**Substitution energy, maximum atomic spin moment and distance to the site's neighbours in point defects in crystals that contain nickel**

Here are 10 point defects in crystals that contain nickel, each with its substitution energy, maximum atomic spin moment and distance to the site's neighbours as calculated by PBEsol. The calculations were run in the unnamed plane-wave code.

| crystal | crystal structure | defect | substitution energy (eV) | max. spin moment of an atom (μB) | mean distance to neighbours (Å) |
|---|---|---|---|---|---|
| MnNi3 | Cu3Au type | Ti-doped, cell of 32 atoms | −1.560 | 3.14 | 2.49 |
| MnZnNi6 | P4/mmm | Cu-doped, cell of 32 atoms | 0.743 | 2.97 | 2.47 |
| HfCoNiSi2 | I-4m2 | Cu-doped, cell of 25 atoms | 1.873 | 0.00 | 2.31 |
| FeNi4Pd2Pt | P4mm | Al-doped, cell of 32 atoms | −1.810 | 2.96 | 2.59 |
| FeNi3B4 | Pm | Mo-doped, cell of 32 atoms | 0.461 | 0.72 | 2.20 |
| NiSi2 | fluorite | Mn-doped, cell of 24 atoms | 0.357 | 3.22 | 2.40 |
| Co3NiB2 | Cmmm | Cu-doped, cell of 36 atoms | 0.504 | 1.03 | 2.45 |
| FeNi3 | Cu3Au type | Pt-doped, cell of 32 atoms | −0.155 | 2.89 | 2.53 |
| FeNi | P4/mmm | Mn-doped, cell of 32 atoms | 0.312 | 2.58 | 2.49 |
| FeCo3Ni3Pt | P-4m2 | Al-doped, cell of 32 atoms | −1.524 | 2.65 | 2.57 |

As a rule of thumb, the distance to the site's neighbours runs against the substitution energy here. A crystal whose substitution energy is higher mostly has a distance to the site's neighbours that is smaller. One exception is Cu-doped MnZnNi6. Its substitution energy of 0.743 eV is higher than the 0.461 eV of Mo-doped FeNi3B4, but its distance to the site's neighbours, at 2.47 Å, is larger than that of Mo-doped FeNi3B4, at 2.20 Å. Of all the crystals in the table, Al-doped FeNi4Pd2Pt has the largest distance to the site's neighbours, at 2.59 Å, and Mo-doped FeNi3B4 has the smallest, at 2.20 Å.

The defects are neutral, and the energies listed assume that atoms are exchanged with the pure elements.